## Quasiparticle mass enhancement, Sommerfeld coefficient and maximum instantaneous d-shell moment across crystals that contain niobium

For this table we took 11 crystals that contain niobium and ran PBEsol+DMFT calculations in w2dynamics to get their quasiparticle mass enhancement, Sommerfeld coefficient and maximum instantaneous d-shell moment. The geometries came from an earlier relaxation with r2SCAN+D3(BJ). The DMFT results are for the paramagnetic state at 600 K.

```
crystal             mass enhancement  Sommerfeld coefficient γ (mJ/(K²·mol of atoms))  max. instantaneous moment of a d shell (μB)
NbO2 (Cm)                       1.18                                            2.201                                         1.48
NbO2 (R3m)                      1.29                                            5.125                                         1.49
NbSO (Pm)                       1.11                                            1.031                                         1.59
NbBSe (R-3m)                    1.05                                            0.587                                         1.68
Nb2WS6 (P-6m2)                  1.15                                            1.652                                         1.69
NbS2 (Cmcm)                     1.18                                            2.684                                         1.69
TaNbS4 (P-6m2)                  1.10                                            2.181                                         1.69
Nb3ReSe8 (Cm)                   1.15                                            1.717                                         1.71
NbW2MoS8 (Pmm2)                 1.09                                            0.564                                         1.74
NbTe2 (R3m)                     1.20                                            3.024                                         1.76
NbPt2Te3Se3 (P3m1)              1.19                                            1.791                                         1.79
```

Looking down the Sommerfeld coefficient column, NbO2 (R3m) came out on top with 5.125 mJ/(K²·mol of atoms), while NbW2MoS8 was at the other end with 0.564 mJ/(K²·mol of atoms). When we lined up quasiparticle mass enhancement against Sommerfeld coefficient, the crystals with a larger quasiparticle mass enhancement mostly had a larger Sommerfeld coefficient too, though not in every case. Take Nb2WS6 and TaNbS4. Nb2WS6 had a larger quasiparticle mass enhancement (1.15 vs. 1.10) but a smaller Sommerfeld coefficient (1.652 mJ/(K²·mol of atoms) vs. 2.181 mJ/(K²·mol of atoms)), which went against the trend.